The shear modulus and lattice parameter a of 12 crystals of space group Fm-3m that contain oxygen are given in the table below. None of these values is measured: each was calculated with MACE-MPA-0 in MACE. Whether each of these crystals can be made is not something this type of calculation can show, and some of them exist only on paper.

| crystal | shear modulus (GPa) | a (Å) |
|---|---|---|
| Ba2LaNbO6 | 35.40 | 8.78 |
| KBa2BrO6 | 36.25 | 8.52 |
| Ba2LiBrO6 | 43.30 | 8.16 |
| Sc6Ga2O | 47.34 | 8.77 |
| PaBa2NdO6 | 49.06 | 9.04 |
| SrRu2PbO6 | 49.56 | 8.00 |
| Ba2YNbO6 | 68.31 | 8.56 |
| Sr2MgWO6 | 79.01 | 8.03 |
| K2NbRuO6 | 82.08 | 8.00 |
| Ba2ScNbO6 | 86.11 | 8.33 |
| TiSiPb2O6 | 88.79 | 7.73 |
| Sr2SiGeO6 | 126.55 | 7.54 |

Of the crystals in the table, Sr2SiGeO6 has the highest shear modulus (126.55 GPa) and Ba2LaNbO6 has the lowest shear modulus (35.40 GPa). The data suggest that the lattice parameter a tends to decrease as the shear modulus increases, even if not every crystal follows this.

Ba2ScNbO6 and SrRu2PbO6 are a case where the tendency fails, since Ba2ScNbO6 has the higher shear modulus (86.11 GPa compared with 49.56 GPa) but a lattice parameter a that is larger (8.33 Å compared with 8.00 Å). In the series Ba2ScNbO6 86.11 GPa, Ba2YNbO6 68.31 GPa, Ba2LaNbO6 35.40 GPa, only one element changes, moving down its group, and the shear modulus falls at each step.